## Table of bromine-doped crystals with substitution energy, change in volume per atom and maximum gap near the Fermi level

The table below lists the substitution energy, change in volume per atom and maximum gap near the Fermi level of 11 bromine-doped crystals, all calculated with PBEsol in VASP.

| crystal | crystal structure | defect | substitution energy (eV) | change in volume (%) | max. gap near the Fermi level (eV) |
|---|---|---|---|---|---|
| CaCl2 | Pnnm | Br-doped, cell of 24 atoms | 0.4 | 1.1 | 5.1 |
| KNaI2 | R-3m | Br-doped, cell of 28 atoms | −0.4 | −1.4 | 3.7 |
| Cs4ZnCl6 | Im-3m | Br-doped, cell of 33 atoms | 0.3 | 0.8 | 3.4 |
| MgZnS2 | P-4m2 | Br-doped, +1.5% biaxial strain in the (001) plane, cell of 32 atoms | 1.7 | 2.0 | 2.4 |
| ZrTiPb2O6 | I4mm | Br-doped, cell of 30 atoms | 3.9 | 11.2 | 2.2 |
| ZnS | wurtzite | Br-doped, cell of 36 atoms | 2.1 | 2.9 | 2.0 |
| Cs2AgSbCl6 | Fm-3m | Br-doped, cell of 30 atoms | 0.2 | 0.8 | 1.1 |
| Cu4SeO | P-43m | Br-doped, cell of 24 atoms | 1.8 | 1.1 | 0.8 |
| CdS2 | Pa-3 | Br-doped, cell of 24 atoms | 0.4 | 1.9 | 0.8 |
| ZnCdSe2 | P6_3mc | Br-doped, −1.5% biaxial strain in the (0001) plane, cell of 32 atoms | 1.0 | 1.4 | 0.4 |
| ZnSe2 | Pa-3 | Br-doped, cell of 24 atoms | 0.2 | 0.9 | 0.4 |

Of all the entries, Br-doped KNaI2 has the smallest change in volume per atom (−1.4 %), while Br-doped ZrTiPb2O6 has the largest (11.2 %). Substitution energy and change in volume per atom broadly move in the same direction in this set: a higher substitution energy tends to come with a larger change in volume per atom. Compare Br-doped Cu4SeO with Br-doped CdS2. Although Br-doped Cu4SeO has the higher substitution energy, 1.8 eV against 0.4 eV, its change in volume per atom of 1.1 % is smaller than that of Br-doped CdS2, 1.9 %. For clarity: the defects carry no charge, and the energies assume atoms are exchanged with the pure elements.